Calculations with PBE+D3 in VASP were carried out for 10 films that contain zinc, and the resulting ionisation energy, electron affinity and band gap are collected in the table. Geometries were taken from a previous relaxation with PBEsol.

<table>
<tr><th>crystal</th><th>crystal structure</th><th>film</th><th>ionisation energy (eV)</th><th>electron affinity (eV)</th><th>band gap (eV)</th></tr>
<tr><td>ZnGeN2(11-20)</td><td>R3m</td><td>9.5 Å</td><td>5.31</td><td>5.01</td><td>0.3</td></tr>
<tr><td>Zn3CdO4(11-20)</td><td>P3m1</td><td>8.2 Å</td><td>5.85</td><td>4.85</td><td>1.0</td></tr>
<tr><td>ZnSnTeC(11-20)</td><td>R3m</td><td>7.6 Å</td><td>4.78</td><td>4.31</td><td>0.5</td></tr>
<tr><td>Zn2NCl(010)</td><td>Pna2_1</td><td>10.9 Å</td><td>6.23</td><td>4.05</td><td>2.2</td></tr>
<tr><td>HgZnTe2(11-20)</td><td>R3m</td><td>8.9 Å</td><td>5.04</td><td>3.91</td><td>1.1</td></tr>
<tr><td>Zn2CdHgS4(010)</td><td>Cm</td><td>3.9 Å</td><td>6.12</td><td>3.70</td><td>2.4</td></tr>
<tr><td>Zn2CdTe2Se(11-20)</td><td>P3m1</td><td>8.5 Å</td><td>5.34</td><td>3.69</td><td>1.7</td></tr>
<tr><td>MgZnHgTe3(11-20)</td><td>P3m1</td><td>6.7 Å</td><td>5.19</td><td>3.65</td><td>1.5</td></tr>
<tr><td>ZnS(10-10)</td><td>wurtzite</td><td>13.1 Å</td><td>5.93</td><td>3.60</td><td>2.3</td></tr>
<tr><td>MgZnO2(11-20)</td><td>P3m1</td><td>9.8 Å</td><td>5.69</td><td>3.58</td><td>2.1</td></tr>
</table>

Where a crystal has a higher ionisation energy than another, its band gap is in most cases larger as well. An exception is found for ZnGeN2(11-20) and HgZnTe2(11-20): ZnGeN2(11-20) has the higher ionisation energy of the two (5.31 eV against 5.04 eV), yet its band gap is smaller (0.3 eV against 1.1 eV). When only the 4 crystals that contain tellurium are considered, the mean ionisation energy is 5.09 eV. The rest average 5.86 eV.